# Table of effective hole mass and minimum direct gap for a set of crystals that contain selenium

Calculations with GLLB-SC in GPAW have now been completed for 8 crystals that contain selenium, and the table presents the resulting effective hole mass and minimum direct gap. Before the present calculations, r2SCAN+D3(BJ) had been used to relax the crystal structures. The mean atomic mass is included for reference. It is obtained from the formula and does not depend on the calculations.

```json
[
  {"crystal": "Ga2SeS", "structure": "P3m1", "mean atomic mass (u)": 63, "hole mass (mₑ)": 0.435, "minimum direct gap (eV)": 2.3},
  {"crystal": "ZrSeS", "structure": "C2/m", "mean atomic mass (u)": 67, "hole mass (mₑ)": 0.768, "minimum direct gap (eV)": 1.6},
  {"crystal": "WSeS", "structure": "P-6m2", "mean atomic mass (u)": 98, "hole mass (mₑ)": 0.778, "minimum direct gap (eV)": 1.2},
  {"crystal": "WMo3Se2S6", "structure": "Pm", "mean atomic mass (u)": 68, "hole mass (mₑ)": 0.803, "minimum direct gap (eV)": 1.8},
  {"crystal": "MoTeSe", "structure": "P-6m2", "mean atomic mass (u)": 101, "hole mass (mₑ)": 0.895, "minimum direct gap (eV)": 0.7},
  {"crystal": "Sn3Se4S2", "structure": "P-1", "mean atomic mass (u)": 82, "hole mass (mₑ)": 0.993, "minimum direct gap (eV)": 1.8},
  {"crystal": "HgPbSe2", "structure": "R3m", "mean atomic mass (u)": 141, "hole mass (mₑ)": 1.089, "minimum direct gap (eV)": 1.2},
  {"crystal": "MoTeSe", "structure": "C2/m", "mean atomic mass (u)": 101, "hole mass (mₑ)": 1.265, "minimum direct gap (eV)": 1.5}
]
```

The largest effective hole mass in the table belongs to MoTeSe (C2/m) (1.265 mₑ), the smallest to Ga2SeS (0.435 mₑ). The table shows a tendency for mean atomic mass and effective hole mass to increase together, though not without exceptions. One departure from the trend concerns WSeS and WMo3Se2S6. With a mean atomic mass of 98 u, WSeS lies above WMo3Se2S6 at 68 u, but its effective hole mass, 0.778 mₑ, is smaller than that of WMo3Se2S6, 0.803 mₑ. Taking separately the 5 crystals that contain sulfur, one obtains a mean effective hole mass of 0.755 mₑ. The other crystals give a mean of 1.083 mₑ.